### Lattice parameter c and elastic constant C11 for crystals of space group P-42m, as calculated

The table below lists the lattice parameter c and elastic constant C11 of 9 crystals of space group P-42m, all calculated with PBEsol in Quantum ESPRESSO.

| crystal | c (Å) | C11 (GPa) |
|---|---|---|
| AlGaIn2Sb4 | 6.340 | 68.01 |
| Al4SbAs2P | 5.741 | 104.21 |
| Ga4SbAs2P | 5.714 | 106.98 |
| YGa2InN4 | 4.902 | 184.40 |
| YAl2GaN4 | 4.681 | 213.51 |
| ScAl2InN4 | 4.743 | 214.13 |
| YAlGa2N4 | 4.600 | 217.16 |
| ScAl2GaN4 | 4.563 | 238.29 |
| Al2InBN4 | 4.270 | 318.19 |

As a rule of thumb, a higher elastic constant C11 goes with a smaller lattice parameter c in this table, with some exceptions. ScAl2InN4 and YAl2GaN4 go against this. Although ScAl2InN4 has the higher elastic constant C11 of the two (214.13 GPa and 213.51 GPa), its lattice parameter c of 4.743 Å is larger than the 4.681 Å of YAl2GaN4. Averaged over the 3 crystals that contain antimony, the elastic constant C11 is 93.07 GPa, compared with 230.95 GPa for the remaining crystals.